# A table of distance to the site's neighbours, change in volume per atom and density of states near the Fermi level for point defects in crystals that contain selenium

Collected here are the distance to the site's neighbours, change in volume per atom and density of states near the Fermi level of 12 point defects in crystals that contain selenium, as obtained from PBE+D3(BJ) calculations in VASP 6.6.1.

| crystal | crystal structure | defect | mean distance to neighbours (Å) | change in volume (%) | DOS within 0.4 eV of the Fermi level (states/eV per atom) |
|---|---|---|---|---|---|
| HfTiSe2S2 | Pm | N-doped, cell of 24 atoms | 1.9932 | -1.786 | 0.18 |
| TiMoSe4 | P-6m2 | S-doped, cell of 24 atoms | 2.4165 | -0.681 | 0.28 |
| Hf4Te5Se3 | P3m1 | 11.1% P | 2.5217 | -1.256 | 0.24 |
| TiMoSe2S2 | P-6m2 | Sb-doped, cell of 24 atoms | 2.5886 | 3.128 | 0.32 |
| Pt5Se8S2 | P-3m1 | 12.5% Sb | 2.6309 | 1.546 | 0.28 |
| ZrTeSe | P-6m2 | As-doped, cell of 24 atoms | 2.6368 | 2.270 | 0.45 |
| Pb2Se2C | I-4m2 | P-doped, cell of 25 atoms | 2.7149 | 2.986 | 0.28 |
| Hf2TiSe6 | C2/m | 16.7% In | 2.7414 | 0.471 | 0.24 |
| ReMo3Se8 | Pmm2 | Bi-doped, cell of 24 atoms | 2.7610 | 4.723 | 0.50 |
| NbW3Se8 | Pmm2 | Bi-doped, cell of 24 atoms | 2.7720 | 4.886 | 0.45 |
| Hf2Te2SeS | P3m1 | I-doped, cell of 24 atoms | 2.9782 | 3.767 | 0.43 |
| TiSnSe4 | P-3m1 | 6.25% Bi | 3.0892 | 0.956 | 0.36 |

With 4.886 %, Bi-doped NbW3Se8 shows the largest change in volume per atom of the set, whereas N-doped HfTiSe2S2, at -1.786 %, shows the smallest change in volume per atom. Where the density of states near the Fermi level is higher, the change in volume per atom is mostly larger too.

Compared with P-doped Pb2Se2C, TiSnSe4 with 6.25% Bi has the higher density of states near the Fermi level (0.36 states/eV per atom against 0.28 states/eV per atom). Even so, its change in volume per atom is smaller: 0.956 % against 2.986 %. Likewise, As-doped ZrTeSe has a higher density of states near the Fermi level than Sb-doped TiMoSe2S2 (0.45 states/eV per atom versus 0.32 states/eV per atom), while its change in volume per atom is smaller, with 2.270 % for As-doped ZrTeSe against 3.128 % for Sb-doped TiMoSe2S2. The 5 crystals that contain titanium have a mean change in volume per atom of 0.418 %, the others one of 2.703 %.